**Table of volume per atom and density for crystals that contain lead**

Calculations with rVV10, run in VASP 6.6.1, provide the volume per atom and density of the 14 crystals that contain lead below.

```
crystal,volume per atom (Å³),density (g/cm³)
HfAl2PbO6 (I-42m),10.7,8.32
HfNiPbO4 (I4mm),13.1,9.20
HfPdPbO4 (I4mm),14.3,9.22
ZrSnPb2O6 (P4mm),14.7,8.16
NbPb2BiO6 (Pmm2),17.4,7.76
SnPbO2 (P4mm),19.6,7.58
GePb5C4 (P3m1),22.3,8.61
CdPbS2 (P4/mmm),24.4,6.52
Pb2SeS (P4mm),29.1,7.49
PbBi2Te2S2 (R-3m),31.4,7.13
Ga2Pb2Te5 (P-3m1),31.7,6.94
SnPbTeSe (R3m),32.3,6.85
HgPbSe2 (P3m1),35.6,6.59
GeSn3Pb4 (P2),39.1,6.67
```

- The table shows a tendency for the density to be lower when the volume per atom is larger.
- Compared with CdPbS2, Ga2Pb2Te5 has a larger volume per atom (31.7 Å³ against 24.4 Å³) and still a density that is higher (6.94 g/cm³ against 6.52 g/cm³).
- In Ga2Pb2Te5 each atom takes up more room than in CdPbS2, but the atoms of Ga2Pb2Te5 are heavier on average (132.4 u against 95.9 u). This makes Ga2Pb2Te5 the denser crystal.
- Of all entries, HfPdPbO4 has the highest density (9.22 g/cm³) and CdPbS2 the lowest density (6.52 g/cm³).